### Crystals of space group P-31m that contain oxygen, with calculated density of states near the Fermi level and lattice parameter a

Listed here are 7 crystals of space group P-31m that contain oxygen together with their density of states near the Fermi level and lattice parameter a. The values were computed with r2SCAN in the unnamed plane-wave code. The mean atomic mass requires no calculation of the kind described here. It is fixed by the formula.

| crystal | mean atomic mass (u) | DOS within 0.2 eV of the Fermi level (states/eV per atom) | a (Å) |
|---|---|---|---|
| Y6O | 78 | 1.38 | 6.292 |
| BaRu2O6 | 48 | 0.59 | 5.293 |
| Ti6O | 43 | 0.69 | 5.104 |
| Sc6O | 41 | 1.44 | 5.703 |
| Ti6NO2 | 37 | 0.63 | 5.138 |
| Mn2ZnO6 | 30 | 0.41 | 4.832 |
| CaCo2O6 | 28 | 0.55 | 4.807 |

In general, the lattice parameter a is larger where the density of states near the Fermi level is higher. Ti6O and BaRu2O6 do not follow the tendency. The density of states near the Fermi level is 0.69 states/eV per atom for Ti6O and 0.59 states/eV per atom for BaRu2O6, so higher for Ti6O, while the lattice parameter a of Ti6O (5.104 Å) is smaller than that of BaRu2O6 (5.293 Å). The density of states near the Fermi level ranges from 0.41 states/eV per atom for Mn2ZnO6 to 1.44 states/eV per atom for Sc6O.